**Crystals of space group P-31c and their calculated band gap on the k-point mesh, lattice parameter a and formation energy**

For 7 crystals of space group P-31c, we calculated the band gap on the k-point mesh, lattice parameter a and formation energy with PBE+U, using VASP, and collect the results in the following table. Gaps under 0.1 eV are given as zero.

<table>
<tr><th>crystal</th><th>gap on the k-point mesh (eV)</th><th>a (Å)</th><th>formation energy (eV/atom)</th></tr>
<tr><td>Na2Fe2C2O7</td><td>0.36</td><td>5.01</td><td>-1.671</td></tr>
<tr><td>PrCrTeO6</td><td>2.70</td><td>5.23</td><td>-2.511</td></tr>
<tr><td>NaMgNiF6</td><td>2.11</td><td>5.24</td><td>-2.784</td></tr>
<tr><td>NaCaNiF6</td><td>2.41</td><td>5.47</td><td>-2.962</td></tr>
<tr><td>NaSrNiF6</td><td>2.56</td><td>5.57</td><td>-2.970</td></tr>
<tr><td>CaVAgF6</td><td>2.33</td><td>5.71</td><td>-3.108</td></tr>
<tr><td>BaVAgF6</td><td>2.46</td><td>5.94</td><td>-3.130</td></tr>
</table>

The highest formation energy in the table belongs to Na2Fe2C2O7, with -1.671 eV/atom, and the lowest formation energy to BaVAgF6, with -3.130 eV/atom. In this set, the ranking by lattice parameter a is the ranking by formation energy turned around. Consider NaMgNiF6 -2.784 eV/atom, NaCaNiF6 -2.962 eV/atom, NaSrNiF6 -2.970 eV/atom. Here one element is exchanged for the one below it in the same group, and each exchange lowers the formation energy.